The bulk modulus, density and shear modulus in the following table are calculated values. They were obtained with SevenNet-0 in SevenNet 0.13.0 for 11 crystals of space group Fd-3m.

| crystal | bulk modulus (GPa) | density (g/cm³) | shear modulus (GPa) |
|---|---|---|---|
| CsSb2Se6 | 37 | 4.7 | 2.45 |
| Lu2Hf2O7 | 181 | 9.7 | 94.43 |
| Os2Sb2O7 | 215 | 9.1 | 69.75 |
| In2Os2O7 | 178 | 9.1 | 67.74 |
| MgMnSe2 | 63 | 4.7 | 27.42 |
| Y2Si2O7 | 210 | 5.0 | 105.46 |
| Zr2CO | 193 | 6.9 | 79.30 |
| Ti2Sb2O7 | 167 | 5.6 | 64.81 |
| Ge3As4 | 66 | 5.3 | 3.79 |
| TaNbC2 | 306 | 10.9 | 133.58 |
| Sc2Zr2O7 | 175 | 4.6 | 68.72 |

- The highest density in the table belongs to TaNbC2 and the lowest density to Sc2Zr2O7.
- If you compare the bulk modulus and the density column, you will see that a higher bulk modulus mostly goes with a higher density.
- Y2Si2O7 and In2Os2O7 go against this tendency. The bulk modulus is 210 GPa for Y2Si2O7 and 178 GPa for In2Os2O7, so it is higher for Y2Si2O7, but the density of Y2Si2O7 is lower: 5.0 g/cm³ compared with 9.1 g/cm³.
- Likewise, Sc2Zr2O7 has a higher bulk modulus than Ge3As4 (175 GPa and 66 GPa), although the density of Sc2Zr2O7, 4.6 g/cm³, is lower than the 5.3 g/cm³ found for Ge3As4.
- The bulk modulus is practically the same for In2Os2O7 (178 GPa) and for Sc2Zr2O7 (175 GPa). Even so, the density of In2Os2O7 is 9.1 g/cm³ and that of Sc2Zr2O7 is 4.6 g/cm³.